## Crystals of space group I4/mmm that contain aluminium: formation energy and volume per atom

Let's look at 9 crystals of space group I4/mmm that contain aluminium. We use VASP with PBE to calculate their formation energy and volume per atom, and the table sums them up. The mean atomic mass in the table doesn't come from the calculations. We get it straight from the formula.

```
crystal       mean atomic mass (u)  formation energy (eV/atom)  volume per atom (Å³)
TmAl8Fe4                      46.8                       -0.43                 14.49
TbMn4Al8                      45.7                       -0.35                 15.13
TmMn4Al8                      46.5                       -0.35                 14.96
Dy6Mn7Al16                    61.8                       -0.32                 17.65
ScAl8Cu4                      39.6                       -0.28                 15.02
Lu12Al2FeNi2                 136.9                       -0.24                 23.96
Al3Cu                         36.1                       -0.05                 15.20
AlIn2                         85.5                        0.12                 24.03
AlSn2                         88.1                        0.13                 24.38
```

- AlSn2 has the largest volume per atom in the table, 24.38 Å³, and TmAl8Fe4 has the smallest, 14.49 Å³.
- When the volume per atom goes up, the formation energy mostly goes up with it.
- One exception shows up with TbMn4Al8 and ScAl8Cu4: TbMn4Al8 has the larger volume per atom (15.13 Å³ against 15.02 Å³), and still its formation energy is lower, -0.35 eV/atom against -0.28 eV/atom.
- The volume per atom doesn't separate TmMn4Al8 from Al3Cu (14.96 Å³ against 15.20 Å³), but the formation energy does: -0.35 eV/atom against -0.05 eV/atom.